# Table of change in volume per atom and gap between filled and empty levels for point defects in crystals that contain niobium

For 8 point defects in crystals that contain niobium, the table gives the change in volume per atom and gap between filled and empty levels as calculated with r2SCAN+rVV10 in the unnamed code.

```
crystal,crystal structure,defect,change in volume (%),gap between filled and empty levels (eV)
Nb2FePtSn2,I-42d,"P-doped, cell of 24 atoms",-1.9,0.000
NbGa2SbO8,Cm,"Si-doped, cell of 48 atoms",-0.6,0.000
Nb2O5,C2/c,"Sb-doped, cell of 42 atoms",-0.4,3.137
LiNbO3,R3c,"Cu-doped, cell of 40 atoms",0.8,1.620
NbAlO4,Pbcn,"Hg-doped, cell of 48 atoms",2.9,0.000
Sr2NbAlO6,Fm-3m,"S-doped, cell of 40 atoms",3.8,2.915
KNbO3,Amm2,16.7% S,13.8,1.153
LiNbO2,P6_3/mmc,"Br-doped, cell of 32 atoms",26.6,0.000
```

The change in volume per atom does not follow the gap between filled and empty levels in any recognisable way within this table.